Listed here are 16 point defects in crystals that contain silicon together with their outward shift of the neighbours and defect formation energy, each obtained from a MACE-MPA-0 calculation in MACE.

| crystal | crystal structure | defect | mean outward shift of neighbours (Å) | defect formation energy (eV) |
|---|---|---|---|---|
| Ti4Ni3IrSi4 | Pm | Ir-on-Ni antisite (site 3 of 3), cell of 24 atoms | 0.02 | -0.5 |
| Si2GeSn | P3m1 | Si-on-Sn antisite, cell of 36 atoms | -0.18 | -0.3 |
| CoNiPtSi3 | R3m | Pt-on-Ni antisite, cell of 24 atoms | 0.11 | -0.2 |
| Si4GeC | P3m1 | Si-on-Ge antisite, cell of 24 atoms | -0.04 | -0.2 |
| Si6SnPb | R3m | Si-on-Sn antisite, cell of 32 atoms | -0.17 | -0.2 |
| NbSiC2 | P3m1 | Si-on-Nb antisite, cell of 36 atoms | -0.19 | 0.0 |
| Si3C | P3m1 | Si vacancy (site 5 of 6), −0.5% biaxial strain in the (0001) plane, cell of 31 atoms | -0.29 | 0.1 |
| WSiC2 | P6_3mc | C vacancy (next to 1 Si and 3 W), cell of 31 atoms | 0.03 | 0.2 |
| TiTaSi4 | Amm2 | Si vacancy (site 1 of 4), cell of 29 atoms | -0.04 | 0.7 |
| Si11Ge3 | R3m | Si vacancy (site 5 of 11), cell of 41 atoms | -0.54 | 2.5 |
| HfTi7Si8 | Pm | Ti vacancy (site 6 of 7), cell of 31 atoms | -0.08 | 3.1 |
| Si2GeN4 | I-42d | N vacancy, cell of 27 atoms | -0.07 | 3.4 |
| TiSi3C4 | Pmm2 | Ti vacancy, cell of 31 atoms | -0.19 | 5.1 |
| Si3GeO8 | Cmmm | O vacancy (site 3 of 3), cell of 23 atoms | -0.18 | 5.2 |
| SiC | zinc blende | Si vacancy, cell of 53 atoms | 0.16 | 5.6 |
| SiGe5N8 | Pm | Ge vacancy (site 1 of 5), cell of 27 atoms | -0.09 | 8.8 |

Within this table there is no discernible connection between the defect formation energy and the outward shift of the neighbours. All defects are treated as neutral, with energies given for atoms exchanged with the pure elements.